### Density and lattice parameter a across crystals of space group Ccce

We calculate the density and lattice parameter a of 15 crystals of space group Ccce with PBEsol, using VASP, and collect the results in the table below. The calculations do not produce the mean atomic mass, which follows from the chemical formula.

| crystal | density (g/cm³) | mean atomic mass (u) | a (Å) |
|---|---|---|---|
| AgPb4 | 11.061 | 187.3 | 6.87 |
| AuSb4 | 8.710 | 136.8 | 6.33 |
| AuSn4 | 8.995 | 134.4 | 6.55 |
| In4Au | 8.999 | 131.2 | 6.43 |
| Cd4Pt | 9.224 | 128.9 | 6.14 |
| Ag4Au | 11.191 | 125.7 | 5.45 |
| PdSn4 | 8.193 | 116.3 | 6.43 |
| CuSb4 | 7.541 | 110.1 | 6.15 |
| In4Cu | 7.678 | 104.6 | 6.14 |
| Ga4Ag | 7.065 | 77.4 | 5.43 |
| AuSi4 | 6.429 | 61.9 | 5.59 |
| PtSi4 | 6.759 | 61.5 | 5.56 |
| CuSi4 | 4.087 | 35.2 | 5.42 |
| ZnAl4 | 3.296 | 34.7 | 5.63 |
| Al4Cu | 3.441 | 34.3 | 5.51 |

The lattice parameter a and the mean atomic mass follow a common tendency, with a larger lattice parameter a generally going with a higher mean atomic mass. Compared with Ag4Au, ZnAl4 has a larger lattice parameter a (5.63 Å against 5.45 Å) but a lower mean atomic mass (34.7 u against 125.7 u), contrary to the trend. Separating the 3 crystals that contain silicon from the rest gives mean values of lattice parameter a of 5.52 Å and 6.09 Å, respectively. With 6.87 Å, AgPb4 tops the table in lattice parameter a, and CuSi4 comes last with 5.42 Å.